Crystals of space group Imma: maximum atomic spin moment, lattice parameter a and band gap on the k-point mesh

The maximum atomic spin moment, lattice parameter a and band gap on the k-point mesh given here for 8 crystals of space group Imma are computed values. They come from PBE+U calculations carried out with VASP. A gap below 0.1 eV counts as zero.

```
crystal    max. spin moment of an atom (μB)  a (Å)  gap on the k-point mesh (eV)
Co2TcO4                                2.72   5.99                           0.0
CrAlCdO4                               2.98   5.99                           2.5
CsInFeF6                               3.78   7.56                           2.0
Na2MnZnF7                              3.83   7.23                           1.3
Na2MnCoF7                              3.88   7.66                           0.8
ZrMnAgO4                               3.93   6.00                           0.7
Li2MnInF7                              4.66   7.88                           2.4
MnCrAg2F7                              4.67   7.60                           1.2
```

The maximum atomic spin moment of Na2MnCoF7 (3.88 μB) is close to that of ZrMnAgO4 (3.93 μB). The lattice parameter a, however, is 7.66 Å for Na2MnCoF7 and 6.00 Å for ZrMnAgO4. The lattice parameter a generally increases with the maximum atomic spin moment. This holds for most, though not necessarily all, of the crystals.

An example against the trend is ZrMnAgO4. Its maximum atomic spin moment of 3.93 μB exceeds the 3.78 μB of CsInFeF6. Its lattice parameter a of 6.00 Å is nonetheless smaller than that of CsInFeF6, which is 7.56 Å. Splitting the table helps here. The 3 crystals that contain oxygen average 5.99 Å in lattice parameter a, and the rest average 7.59 Å.